### Calculated density, volume per atom and minimum direct gap for crystals that contain tellurium

I ran PBEsol+D3 calculations in SIESTA 5.4.2 for 13 crystals that contain tellurium and collected their density, volume per atom and minimum direct gap in the table below. The mean atomic mass in the table is not a calculated result. It follows from the formula. Calculations of this kind leave open whether all these crystals can be made. Some of them exist only on paper.

<table>
<tr><th>crystal</th><th>structure</th><th>density (g/cm³)</th><th>volume per atom (Å³)</th><th>mean atomic mass (u)</th><th>minimum direct gap (eV)</th></tr>
<tr><td>Zn6Te3SeS2</td><td>P31m</td><td>5.3</td><td>23.9</td><td>76.51</td><td>0.42</td></tr>
<tr><td>CdTe</td><td>wurtzite</td><td>6.0</td><td>33.4</td><td>120.00</td><td>0.91</td></tr>
<tr><td>GaAgTeSe</td><td>I2_12_12_1</td><td>6.0</td><td>26.7</td><td>96.04</td><td>0.41</td></tr>
<tr><td>BeTe</td><td>wurtzite</td><td>5.3</td><td>21.5</td><td>68.31</td><td>3.36</td></tr>
<tr><td>Zn4TeSe3</td><td>P-43m</td><td>5.5</td><td>23.6</td><td>78.25</td><td>1.23</td></tr>
<tr><td>Mg3Cd4Te6Se</td><td>Cm</td><td>5.1</td><td>31.7</td><td>97.65</td><td>1.43</td></tr>
<tr><td>Ga4TeSe2S</td><td>P3m1</td><td>5.0</td><td>24.5</td><td>74.56</td><td>0.59</td></tr>
<tr><td>HgCdTe2</td><td>Pmn2_1</td><td>7.0</td><td>33.6</td><td>142.05</td><td>0.21</td></tr>
<tr><td>In2HgTe4</td><td>I-4</td><td>6.7</td><td>33.3</td><td>134.38</td><td>0.51</td></tr>
<tr><td>Mg3Te2S</td><td>I-4m2</td><td>3.5</td><td>28.8</td><td>60.03</td><td>2.27</td></tr>
<tr><td>Zn5Te4Se</td><td>I-4</td><td>5.7</td><td>26.8</td><td>91.63</td><td>1.36</td></tr>
<tr><td>MgTe</td><td>wurtzite</td><td>3.8</td><td>32.9</td><td>75.95</td><td>2.57</td></tr>
<tr><td>MgCdTe2</td><td>R3m</td><td>4.9</td><td>33.4</td><td>97.98</td><td>1.48</td></tr>
</table>

The minimum direct gap ranges from 0.21 eV for HgCdTe2 to 3.36 eV for BeTe. As a rule in this table, a larger minimum direct gap goes together with a lower density.

I note CdTe against Zn6Te3SeS2 as an exception: the minimum direct gap is 0.91 eV vs. 0.42 eV, so the minimum direct gap of CdTe is larger, while its density, 6.0 g/cm³, is higher than the 5.3 g/cm³ I get for Zn6Te3SeS2. The 4 crystals that contain magnesium have a mean minimum direct gap of 1.94 eV, the others one of 1.00 eV.